## Band gap, volume per atom and net spin moment per atom for crystals that contain oxygen

The table lists band gap, volume per atom and net spin moment per atom for 12 crystals that contain oxygen, calculated with r2SCAN+D3(BJ) in VASP.

```
crystal,structure,band gap (eV),volume per atom (Å³),net moment per atom (μB)
CuGeO3,Pmma,0.94,11.7,0.200
Nd2TeO2,P-3m1,0.17,20.7,1.200
CuGeH12N2O6,P-1,1.57,6.9,0.045
Sr2FeClO3,P4/nmm,0.00,15.7,0.697
Gd2CuO4,I4/mmm,0.00,12.6,2.012
CoO2,CdI2 type,0.00,9.6,0.333
VClO,Pmmn,0.17,16.3,0.667
CuSiO3,Pmma,1.32,11.2,0.200
CuSiH12N2O6,P-1,1.50,6.6,0.045
MnH4SCl2O,C2,2.93,14.6,0.556
MoO2,I4_1/amd,0.00,12.9,0.666
Al2CuO4,spinel,0.00,9.3,0.143
```

Crystals with a larger volume per atom mostly have a larger net spin moment per atom as well. Compare VClO with Gd2CuO4. With 16.3 Å³, VClO has the larger volume per atom (against 12.6 Å³), yet its net spin moment per atom of 0.667 μB is smaller than the 2.012 μB of Gd2CuO4.